**Boron-doped crystals and their substitution energy and distance to the site's neighbours**

The following table gives calculated values for the substitution energy and distance to the site's neighbours of 10 boron-doped crystals. All values come from PBEsol calculations performed in GPAW.

| crystal | crystal structure | defect | substitution energy (eV) | mean distance to neighbours (Å) |
|---|---|---|---|---|
| Si5Ge3 | P3m1 | B-doped, cell of 32 atoms | 0.77 | 2.125 |
| Ge7C | P-43m | B-doped, cell of 32 atoms | -1.58 | 2.158 |
| SiC | wurtzite | B-doped, −0.75% biaxial strain in the (0001) plane, cell of 36 atoms | 2.20 | 1.740 |
| MoSi4C5 | P3m1 | B-doped, cell of 40 atoms | 1.37 | 1.744 |
| TiSi4C5 | Cm | B-doped, cell of 30 atoms | 2.63 | 1.734 |
| Si3N4 | P6_3/m | B-doped, cell of 28 atoms | 2.58 | 1.605 |
| Si5Ge7 | P3m1 | B-doped, cell of 36 atoms | 0.79 | 2.094 |
| Si2GeC | R3m | B-doped, cell of 32 atoms | -0.89 | 2.026 |
| GeC | rock salt | B-doped, cell of 32 atoms | -0.26 | 2.223 |
| SiGe | C2/m | B-doped, cell of 32 atoms | 0.67 | 2.079 |

Of all the entries, B-doped GeC shows the largest distance to the site's neighbours (2.223 Å) and B-doped Si3N4 the smallest (1.605 Å). As a rule, those crystals whose substitution energy is higher have a distance to the site's neighbours that is smaller. An exception is B-doped Si5Ge3 compared with B-doped Si2GeC. Its substitution energy is higher: 0.77 eV versus -0.89 eV. Its distance to the site's neighbours is larger: 2.125 Å versus 2.026 Å. Those 6 crystals in the table that contain germanium average 2.117 Å in distance to the site's neighbours, while the others average 1.706 Å.

Each defect is taken to be neutral, and its energy is for atoms exchanged with the pure elements.